Crystals that contain carbon: mean nearest-neighbour distance and formation energy

This table holds calculated mean nearest-neighbour distance and formation energy for 10 crystals that contain carbon. The method was PBEsol, and the program was the unnamed code.

| crystal | structure | mean nearest-neighbour distance (Å) | formation energy (eV/atom) |
|---|---|---|---|
| Tl4TeSeC2 | R3m | 2.4103 | 0.8621 |
| ZrSi8SnC10 | R3m | 1.9080 | -0.0291 |
| AlInFe6C2 | Fm-3m | 2.0360 | -0.1216 |
| RuC2 | Pmmn | 1.6858 | 0.5100 |
| Si4Ge3SnC2 | Cm | 2.0786 | 0.2239 |
| K4MoCO6 | C2 | 1.9141 | -1.6392 |
| Ti4C3O | R-3m | 2.1026 | -1.4066 |
| Si4Ge3Sn2Pb2C5 | Pm | 2.0732 | 0.5852 |
| TaWSi2C4 | P222_1 | 1.9361 | 0.3016 |
| FeNi2C | Cc | 1.8648 | 0.0394 |

In these data, mean nearest-neighbour distance does not follow formation energy in any clear way. Mean nearest-neighbour distance ranges from 1.6858 Å for RuC2 to 2.4103 Å for Tl4TeSeC2.